Using UPET with PET-OMat-S, the mean nearest-neighbour distance and transverse speed of sound were calculated for 13 crystals of three elements, and the results are gathered in the table.

```
crystal	mean nearest-neighbour distance (Å)	transverse speed of sound (km/s)
Co7W3Mo3 (R3m)	2.49	3.07
Fe2CoPd2 (I4mm)	2.51	2.27
Al2InN3 (Cmc2_1)	1.94	4.57
CdSnP2 (P3m1)	2.54	2.18
CoPdGe2 (P2_1/c)	2.40	2.59
YAlN2 (R-3m)	2.22	3.94
TaNbSi2 (P4/mmm)	2.58	2.30
LuInCo2 (Pmma)	2.55	2.13
Mg2SnO4 (Pbam)	2.06	3.71
Ag2PdSn (P3m1)	2.80	1.26
Al2TeSe4 (I4/m)	2.49	2.21
VNiSi (half-Heusler)	2.37	3.60
Fe6CoPt (R-3m)	2.45	2.83
```

Looking down the table, the crystals with a higher transverse speed of sound mostly show a smaller mean nearest-neighbour distance. Still, there are departures from the trend, such as Co7W3Mo3 and CoPdGe2. Here Co7W3Mo3 has the higher transverse speed of sound, at 3.07 km/s against 2.59 km/s, while its mean nearest-neighbour distance is larger, at 2.49 Å against 2.40 Å. At one end of the range sits Al2InN3, with a transverse speed of sound of 4.57 km/s. At the other end is Ag2PdSn, with 1.26 km/s. The mean transverse speed of sound is 2.04 km/s among the 3 crystals that contain palladium and 3.05 km/s among the rest.